We calculated the lattice parameters a of 10 crystals of space group I-42m with vdW-DF3-opt2, using Quantum ESPRESSO, and collected the results in the table below. The mean atomic mass needs no calculation of this kind, since the formula fixes it.

\begin{tabular}{lrr}
\hline
crystal & mean atomic mass (u) & a (Å) \\
\hline
AlCo4Si3Ge4 & 53 & 5.493 \\
Zn2GaAgS4 & 55 & 5.544 \\
Al3Co4SiGe4 & 53 & 5.602 \\
Zn2AlAgSe4 & 73 & 5.781 \\
Ga2CdSiAs4 & 72 & 5.814 \\
In2CdSiAs4 & 84 & 6.041 \\
GaCd2AgSe4 & 90 & 6.046 \\
CdAg2SiTe4 & 108 & 6.301 \\
CdAg2SnTe4 & 120 & 6.448 \\
Ba6AlGaO10 & 60 & 7.220 \\
\hline
\end{tabular}

The lattice parameter a is largest for Ba6AlGaO10 (7.220 Å) and smallest for AlCo4Si3Ge4 (5.493 Å). Broadly speaking, the crystals whose mean atomic mass is higher are also the ones whose lattice parameter a is larger. The trend does not hold for In2CdSiAs4 and Ba6AlGaO10. The mean atomic mass is 84 u for In2CdSiAs4 and 60 u for Ba6AlGaO10, while the lattice parameter a is 6.041 Å for In2CdSiAs4, which is smaller than the 7.220 Å of Ba6AlGaO10.